For 9 crystals that contain lithium, the maximum zone-centre phonon frequency without LO shift, band gap and volume per atom were calculated with PBEsol. The program used was the unnamed code. The table below shows the results. Only the mean atomic mass does not come from the calculations. It is computed from the formula. When comparing with measurements, expect band gaps from PBEsol to be smaller as a rule.

```
crystal      structure  max. phonon at Γ, no LO shift (cm⁻¹)  band gap (eV)  volume per atom (Å³)  mean atomic mass (u)
LiInTe2           R-3m                                234.94           0.00                 26.25                  94.2
LiAu8           I4/mmm                                312.82           0.00                 16.53                 175.9
Li3Sb           P4/mmm                                368.70           0.00                 17.91                  35.6
Li2CdCo6Si3       Cmmm                                453.02           0.00                 11.20                  47.0
LiNbO2        P6_3/mmc                                703.98           1.66                  9.41                  33.0
LiSiBO4            I-4                                975.24           6.48                  9.46                  15.7
Li3PO4            Pnma                               1122.84           5.85                  9.83                  14.5
Li2CO3            C2/m                               1466.38           4.48                  8.91                  12.3
Li2HIO            Pnma                               3498.62           4.33                 18.72                  31.6
```

When the crystals are compared by band gap, those with a larger band gap mostly have a lower mean atomic mass. Compare LiSiBO4 and Li2CO3. LiSiBO4 has the larger band gap, 6.48 eV against 4.48 eV. Its mean atomic mass, however, is higher: 15.7 u against 12.3 u. If we take the 5 crystals that contain oxygen, their average band gap is 4.56 eV. The remaining crystals average 0.00 eV.